## Survey of crystals that contain aluminium with respect to mean nearest-neighbour distance and density

The table below lists the mean nearest-neighbour distance and density of 8 crystals that contain aluminium, calculated with PET-OMAD-S in UPET. Mean atomic masses are included for reference. They follow from the formula and are not outputs of the calculations.

| crystal | structure | mean nearest-neighbour distance (Å) | mean atomic mass (u) | density (g/cm³) |
|---|---|---|---|---|
| AlIn3Sb4 | Cm | 2.74 | 107 | 5.39 |
| Al2GaInSb2As2 | Pm | 2.54 | 79 | 4.84 |
| LaAl2 | I4_1/amd | 3.00 | 64 | 4.95 |
| AlGaIn2P4 | Amm2 | 2.42 | 56 | 4.11 |
| YAlIn2N4 | Pm | 2.04 | 50 | 5.72 |
| Ti2TaNbAl8 | Cm | 2.70 | 49 | 5.16 |
| AlIn3B2N6 | P31m | 1.76 | 40 | 5.92 |
| Sc6AlInN8 | P2 | 2.18 | 33 | 4.94 |

Crystals with a larger mean nearest-neighbour distance tend to have a higher mean atomic mass as well, although the relation is not strict. The tendency does not hold for Ti2TaNbAl8 and AlGaIn2P4: with 2.70 Å the mean nearest-neighbour distance of Ti2TaNbAl8 is larger than the 2.42 Å of AlGaIn2P4, while the mean atomic mass of Ti2TaNbAl8, 49 u, is lower than that of AlGaIn2P4, 56 u. With a mean nearest-neighbour distance of 2.74 Å, AlIn3Sb4 is close to Ti2TaNbAl8 (2.70 Å). Their mean atomic masses, however, are clearly different: 107 u for AlIn3Sb4 and 49 u for Ti2TaNbAl8.